So far, 12 crystals that contain nitrogen have been calculated with PBEsol in the unnamed code, and their volume per atom, shortest interatomic distance and minimum direct gap are listed in the table. The column of mean atomic masses follows from each formula and needs no calculation.

```
crystal          volume per atom (Å³)  mean atomic mass (u)  shortest distance (Å)  minimum direct gap (eV)
BN (P4_2/mnm)                     6.1                 12.41                   1.53                     5.73
AlN (rock salt)                   8.3                 20.49                   2.02                     5.63
Li3N (P6/mmm)                    10.8                  8.71                   1.92                     1.29
AlN (P4_2/mnm)                   10.9                 20.49                   1.87                     3.76
VZn2N3 (Cmc2_1)                  11.3                 37.29                   1.77                     1.36
Mg2NbN3 (C2/c)                   12.2                 30.59                   1.92                     1.98
LaWN3 (R3c)                      12.6                 72.95                   1.90                     1.25
LaMoN3 (R3c)                     12.7                 55.38                   1.86                     1.26
Hf3N4 (Fd-3m)                    13.0                 84.50                   2.07                     0.93
Cu3N (Pm-3m)                     13.3                 51.16                   1.88                     0.55
SrHfN2 (R-3m)                    14.0                 73.53                   2.25                     0.74
RbVN2 (I-42d)                    16.8                 41.11                   1.79                     0.79
```

For minimum direct gap, the range runs from 0.55 eV for Cu3N up to 5.73 eV for BN. Where the volume per atom is larger, the minimum direct gap is usually smaller. Against this trend, Mg2NbN3 has a larger volume per atom than Li3N (12.2 Å³ and 10.8 Å³), but its minimum direct gap of 1.98 eV is larger than the 1.29 eV of Li3N. For Li3N and AlN (P4_2/mnm), the volume per atom is about the same (10.8 Å³, 10.9 Å³), while the minimum direct gap differs clearly (1.29 eV, 3.76 eV).